**Data set of formation energy and effective electron mass for crystals that contain tin**

Each row of the table is one of 10 crystals that contain tin, and the columns give the formation energy and effective electron mass. All values come from calculations with r2SCAN, run in VASP.

| crystal | formation energy (eV/atom) | electron mass (mₑ) |
|---|---|---|
| Cu2WSnO6 (R-3) | -1.54 | 0.94 |
| SnC3O8 (C2) | -1.10 | 0.71 |
| Si2SnO6 (C222) | -2.49 | 0.62 |
| Cd3Cu2Sn3O8 (C2) | -1.11 | 0.52 |
| Ge2SnS6 (C2) | -0.34 | 0.47 |
| YTaNi2Sn2 (R3m) | -0.53 | 0.44 |
| SiSn3O8 (P-4m2) | -1.74 | 0.39 |
| Na2La2Sn3O10 (I4/mmm) | -2.38 | 0.32 |
| Si4GeSn (C222_1) | 0.09 | 0.27 |
| SiGeSn2O8 (P2) | -2.09 | 0.26 |

Of all crystals in the table, Si4GeSn has the highest formation energy (0.09 eV/atom) and Si2SnO6 the lowest (-2.49 eV/atom). The effective electron mass does not follow the formation energy in any clear way here.